Here are 15 crystals that contain tin, and for each one we've got the density, shear modulus and bulk modulus, computed with PET-OMat-S using UPET.

<table>
<tr><th>crystal</th><th>structure</th><th>density (g/cm³)</th><th>shear modulus (GPa)</th><th>bulk modulus (GPa)</th></tr>
<tr><td>HgSn2Se3</td><td>P-3m1</td><td>6.979</td><td>5.96</td><td>35.6</td></tr>
<tr><td>Mg2InSn</td><td>Cmmm</td><td>4.930</td><td>11.46</td><td>43.4</td></tr>
<tr><td>Ge4Sn5C</td><td>Imm2</td><td>5.551</td><td>32.26</td><td>51.9</td></tr>
<tr><td>LaSn3</td><td>Cu3Au type</td><td>7.354</td><td>30.39</td><td>53.0</td></tr>
<tr><td>La2ZnAg2Sn</td><td>Pc</td><td>7.384</td><td>18.28</td><td>54.5</td></tr>
<tr><td>Si5Sn3</td><td>R3m</td><td>3.978</td><td>38.05</td><td>59.1</td></tr>
<tr><td>AgAu3Sn4</td><td>P2/m</td><td>10.168</td><td>18.86</td><td>68.9</td></tr>
<tr><td>Si6Ge3Sn2C</td><td>Cm</td><td>4.105</td><td>41.71</td><td>71.7</td></tr>
<tr><td>Si12Sn3C</td><td>P3m1</td><td>3.461</td><td>44.43</td><td>78.3</td></tr>
<tr><td>CoNi2Sn6</td><td>I4/mmm</td><td>8.065</td><td>28.92</td><td>78.9</td></tr>
<tr><td>NiCu2Ag3Sn2</td><td>Pm</td><td>9.290</td><td>23.82</td><td>86.8</td></tr>
<tr><td>NiCuSn2</td><td>P-6m2</td><td>8.158</td><td>31.21</td><td>90.2</td></tr>
<tr><td>Mn2SiSn</td><td>P-6m2</td><td>6.658</td><td>75.07</td><td>132.1</td></tr>
<tr><td>Si6SnC7</td><td>I-4m2</td><td>3.928</td><td>159.39</td><td>191.7</td></tr>
<tr><td>SiGeSnN4</td><td>Cm</td><td>6.090</td><td>135.28</td><td>197.9</td></tr>
</table>

There's a general trend here: the higher the bulk modulus, the higher the shear modulus, more or less. It doesn't hold for NiCu2Ag3Sn2 compared with Si5Sn3. Its bulk modulus is higher (86.8 GPa against 59.1 GPa), yet its shear modulus, at 23.82 GPa, is lower than that of Si5Sn3, at 38.05 GPa. Of all the crystals listed, Si6SnC7 comes out with the highest shear modulus, 159.39 GPa, while HgSn2Se3 has the lowest, 5.96 GPa.